For this exercise we calculated the density of states near the Fermi level, volume per atom and formation energy of 18 crystals of four elements with PW91, using VASP, and collected the results in the table. The mean atomic mass in the table is not a result of the calculations. It follows from the formula alone.

```
crystal             DOS within 0.2 eV of the Fermi level (states/eV per atom)  mean atomic mass (u)  volume per atom (Å³)  formation energy (eV/atom)
ScNbFe2Mo2 (Imm2)                                                        1.10                 73.58                 15.40                      -0.070
HfTaWC (P-6m2)                                                           0.89                138.82                 15.43                      -0.198
TaIr6SiGe (P-6)                                                          0.71                159.44                 14.88                      -0.214
Ti2VSi5Ge (I4mm)                                                         0.69                 39.97                 14.24                      -0.289
KAgMo2C2 (P-6m2)                                                         0.61                 60.48                 15.86                       0.459
NbCrW3N5 (P3m1)                                                          0.60                 76.65                 10.14                      -0.385
Na2MnZnO4 (P-6m2)                                                        0.54                 28.79                 13.01                      -1.386
HfTiMoN3 (P3m1)                                                          0.52                 60.72                 10.51                      -1.230
Na2Re2AsP (P4mm)                                                         0.51                 87.38                 19.01                      -0.157
HfTiWN3 (P3m1)                                                           0.47                 75.37                 10.52                      -1.139
Zr2TaSbN4 (P-6m2)                                                        0.40                 67.65                 13.21                      -0.880
Nb2VSi5Ge (I4mm)                                                         0.36                 49.98                 14.58                      -0.340
VW2Si5Ge (I4mm)                                                          0.29                 70.19                 13.80                      -0.266
VMo2Si5Ge (I4mm)                                                         0.28                 50.66                 13.74                      -0.363
LaAgBiSb (P4/nmm)                                                        0.28                144.38                 27.93                      -0.700
TiNbPb2O6 (P4/mmm)                                                       0.26                 65.12                 13.15                      -2.225
Na2VZnO4 (P-6m2)                                                         0.16                 28.29                 13.36                      -1.758
Na2TaZnO4 (P-6m2)                                                        0.13                 44.54                 14.36                      -1.894
```

In most cases, the crystal with the higher density of states near the Fermi level also has the higher formation energy. The tendency does not hold for Na2MnZnO4 and VW2Si5Ge. The density of states near the Fermi level of Na2MnZnO4 is higher, 0.54 states/eV per atom against 0.29 states/eV per atom, but its formation energy, -1.386 eV/atom, is lower than that of VW2Si5Ge, -0.266 eV/atom. The formation energy ranges from -2.225 eV/atom for TiNbPb2O6 to 0.459 eV/atom for KAgMo2C2. Averaged over the 4 crystals that contain oxygen, the formation energy is -1.816 eV/atom. For the remaining crystals the average is -0.412 eV/atom. Keep in mind that PW91 usually gives volumes slightly larger than measured ones, and so densities that are slightly too low.